**Computed gap between filled and empty levels and defect formation energy for a set of point defects in crystals that contain niobium**

For 9 point defects in crystals that contain niobium, the gap between filled and empty levels and defect formation energy were calculated with r2SCAN using VASP 6.6.1. The results are given in the table below.

```json
[
  {"crystal": "K2TaNbO6", "crystal structure": "Fm-3m", "defect": "Ta-on-Nb antisite, cell of 40 atoms", "gap between filled and empty levels (eV)": 2.26, "defect formation energy (eV)": -0.679},
  {"crystal": "NbVO5", "crystal structure": "Cm", "defect": "Nb-on-V antisite, cell of 28 atoms", "gap between filled and empty levels (eV)": 2.10, "defect formation energy (eV)": -1.488},
  {"crystal": "NbAlO4", "crystal structure": "Pbcn", "defect": "Nb-on-Al antisite, cell of 48 atoms", "gap between filled and empty levels (eV)": 0.31, "defect formation energy (eV)": 3.204},
  {"crystal": "NbP", "crystal structure": "I4_1md", "defect": "Nb interstitial, cell of 37 atoms", "gap between filled and empty levels (eV)": 0.00, "defect formation energy (eV)": 8.318},
  {"crystal": "Ba3MgTaNbO9", "crystal structure": "P3m1", "defect": "Ba vacancy (site 3 of 3), cell of 29 atoms", "gap between filled and empty levels (eV)": 0.00, "defect formation energy (eV)": 9.766},
  {"crystal": "Ta2Nb4AsP5", "crystal structure": "Cm", "defect": "Nb vacancy (site 2 of 4), cell of 35 atoms", "gap between filled and empty levels (eV)": 0.00, "defect formation energy (eV)": 4.519},
  {"crystal": "Rb3NbO8", "crystal structure": "I-42m", "defect": "Rb vacancy (12-fold site), cell of 23 atoms", "gap between filled and empty levels (eV)": 0.00, "defect formation energy (eV)": 4.490},
  {"crystal": "NbFeSb", "crystal structure": "half-Heusler", "defect": "Fe vacancy, cell of 23 atoms", "gap between filled and empty levels (eV)": 0.00, "defect formation energy (eV)": 2.511},
  {"crystal": "YNbNi2Sn2", "crystal structure": "R3m", "defect": "Nb vacancy, cell of 23 atoms", "gap between filled and empty levels (eV)": 0.00, "defect formation energy (eV)": 3.423}
]
```

The highest defect formation energy in the set belonged to the Ba vacancy in Ba3MgTaNbO9, at 9.766 eV, while the Nb-on-V antisite in NbVO5 had the lowest defect formation energy, at -1.488 eV. Crystals with a larger gap between filled and empty levels generally had a lower defect formation energy, although the trend was not strict. Compared with the Nb-on-V antisite in NbVO5, the Ta-on-Nb antisite in K2TaNbO6 had a larger gap between filled and empty levels (2.26 eV against 2.10 eV) but a higher defect formation energy (-0.679 eV against -1.488 eV), contrary to the trend.

Each defect was neutral, and its energy was computed for atoms exchanged with the pure elements.